### Computed energy above the bulk and band gap for a set of sheets that contain hydrogen

We calculate the energy above the bulk and band gap of 16 sheets that contain hydrogen with rev-vdW-DF2, using VASP, and collect the results in the table below.

```
crystal           form  energy above the bulk (J/m²)  band gap (eV)
AlHO2         3 layers                          0.97           4.12
SnPHO3    single layer                          0.29           4.04
ScHO2         2 layers                          0.80           3.93
PbHClO    single layer                          0.44           3.40
As3H5O10      2 layers                          0.60           3.16
MgH2O2        3 layers                          0.48           3.08
LiH2NO3   single layer                          0.60           2.51
Mg2H2O3       2 layers                          0.39           2.48
SiH           3 layers                          0.20           2.07
ZnCdH4O4      2 layers                          0.49           1.97
CdH2O2        3 layers                          0.48           1.79
GeH           2 layers                          0.17           0.90
Si3H          2 layers                          0.22           0.88
NiH2O2        3 layers                          0.55           0.86
CoH2O2        3 layers                          0.55           0.00
FeH2O2        2 layers                          0.54           0.00
```

AlHO2 (4.12 eV) and SnPHO3 (4.04 eV) hardly differ in band gap. Their energy above the bulk values, 0.97 J/m² and 0.29 J/m², differ clearly. This set of crystals shows no clear link between band gap and energy above the bulk.